We calculated the transverse speed of sound, Grüneisen parameter and heat capacity at 300 K of 20 crystals of two elements. The method was PET-OMAD-S. The calculations ran in UPET.

| crystal | structure | transverse speed of sound (km/s) | Grüneisen parameter at 300 K | isobaric heat capacity at 300 K (J/(K·mol of atoms)) |
|---|---|---|---|---|
| TiMo | Cmmm | 2.3 | 1.5 | 23.5 |
| Si3Sn | Fmm2 | 2.9 | 0.5 | 21.5 |
| Al3In | Cu3Au type | 2.0 | 0.2 | 23.8 |
| Si5Ge | I-4m2 | 4.1 | 0.4 | 20.6 |
| K3As | P6_3/mmc | 1.7 | 1.4 | 25.8 |
| Mo3Ge | Pm-3n | 3.5 | 1.7 | 23.3 |
| BaSi2 | CdI2 type | 2.8 | 1.0 | 23.0 |
| Au3Pd | Cu3Au type | 1.4 | 2.7 | 25.1 |
| V3Au | Pm-3n | 2.6 | 1.8 | 23.7 |
| Ni3Si | Cu3Au type | 3.6 | 2.1 | 22.8 |
| TaW7 | Im-3m | 2.4 | 1.7 | 24.0 |
| CrW3 | Fm-3m | 2.5 | 1.8 | 23.7 |
| PdRu | P4/mmm | 3.2 | 2.8 | 24.2 |
| Nb3V | Fm-3m | 1.5 | 1.6 | 24.2 |
| TiSi | Cmcm | 4.5 | 1.5 | 21.3 |
| LiPd | CsCl type | 2.2 | 1.7 | 22.1 |
| ZrSi | Pnma | 4.0 | 1.7 | 22.3 |
| BaSe3 | P-42_1m | 2.0 | 1.7 | 25.1 |
| CaCl2 | Pbcn | 2.1 | 0.5 | 23.8 |
| NbPd2 | Immm | 2.7 | 2.5 | 24.3 |

- No crystal in the table has a transverse speed of sound above that of TiSi, which is 4.5 km/s. No crystal has one below that of Au3Pd, which is 1.4 km/s.
- Crystals with a higher heat capacity at 300 K mostly have a lower transverse speed of sound.
- An exception is PdRu. Its heat capacity at 300 K of 24.2 J/(K·mol of atoms) is higher than the 22.1 J/(K·mol of atoms) of LiPd. Its transverse speed of sound of 3.2 km/s is higher than the 2.2 km/s of LiPd.
- Compare Si3Sn with TiSi. The heat capacity at 300 K is almost equal, 21.5 J/(K·mol of atoms) against 21.3 J/(K·mol of atoms). The transverse speed of sound is not, 2.9 km/s against 4.5 km/s.